# Crystals of three elements: densities

Here are densities for 9 crystals of three elements. None of these are measured. They were calculated with r2SCAN in VASP. The mean atomic mass is not a calculated result. It follows from the formula.

| crystal | density (g/cm³) | mean atomic mass (u) |
|---|---|---|
| TlHgBr3 (cubic perovskite) | 6.32 | 128.9 |
| MgGeSb2 (P-4m2) | 4.49 | 85.1 |
| Ge2Sb2Te5 (P-3m1) | 6.14 | 114.1 |
| GaIn2P3 (P3m1) | 4.54 | 65.4 |
| KNbO3 (cubic perovskite) | 4.68 | 36.0 |
| Al3InAs4 (P-43m) | 4.26 | 61.9 |
| Nb4GaSe8 (F-43m) | 6.18 | 82.5 |
| In3BAs4 (P-43m) | 5.64 | 81.9 |
| LaLuAs2 (R-3m) | 7.35 | 115.9 |

The highest density in the table belongs to LaLuAs2. The lowest belongs to Al3InAs4. As a rule, a higher mean atomic mass comes with a higher density. The rule is not strict. MgGeSb2 and KNbO3 are one exception. The mean atomic mass of MgGeSb2 is higher (85.1 u against 36.0 u). But its density is lower (4.49 g/cm³ against 4.68 g/cm³). MgGeSb2 is less dense than KNbO3, although its atoms are heavier. The reason is volume. Each atom of MgGeSb2 takes up 31.5 Å³, against 12.8 Å³ in KNbO3. Density is mean atomic mass over volume per atom, so this explains the difference fully. Consider the 3 crystals that contain indium. On average their density is 4.81 g/cm³. The remaining crystals average 5.86 g/cm³.